Notes on crystals with the wurtzite structure: density, volume per atom and lattice parameter c

We consider 15 crystals with the wurtzite structure. Their density, volume per atom and lattice parameter c were computed in CP2K at the PBE+D3 level and are listed below. The mean atomic mass in the table was not computed. It is fixed by the chemical formula.

| crystal | density (g/cm³) | mean atomic mass (u) | volume per atom (Å³) | c (Å) |
|---|---|---|---|---|
| LiF | 2.15 | 12.97 | 10.02 | 4.7873 |
| MgO | 2.71 | 20.15 | 12.33 | 5.1074 |
| AlAs | 3.65 | 50.95 | 23.19 | 6.6207 |
| CdS | 4.68 | 72.23 | 25.62 | 6.7988 |
| ZnSe | 5.23 | 72.18 | 22.90 | 6.5877 |
| GeSn | 5.29 | 95.67 | 30.00 | 7.2188 |
| GaSb | 5.36 | 95.74 | 29.65 | 7.1932 |
| InAs | 5.40 | 94.87 | 29.15 | 7.1412 |
| InSb | 5.47 | 118.29 | 35.88 | 7.6564 |
| ZnO | 5.49 | 40.69 | 12.31 | 5.2906 |
| ZnTe | 5.58 | 96.49 | 28.69 | 7.1163 |
| InN | 6.67 | 64.41 | 16.03 | 5.7866 |
| LuS | 6.72 | 103.52 | 25.57 | 7.6258 |
| HgTe | 7.62 | 164.09 | 35.77 | 7.6448 |
| HgSe | 7.82 | 139.78 | 29.67 | 7.1716 |

Of all entries, InSb has the largest volume per atom (35.88 Å³). At the other end stands LiF, with 10.02 Å³. The lattice parameter c and the volume per atom tend to rise together. Where the lattice parameter c is larger, the volume per atom is mostly larger too. Not every pair follows this. LuS has a lattice parameter c of 7.6258 Å, and InAs one of 7.1412 Å. The volume per atom of LuS is smaller, however, at 25.57 Å³ compared with 29.15 Å³.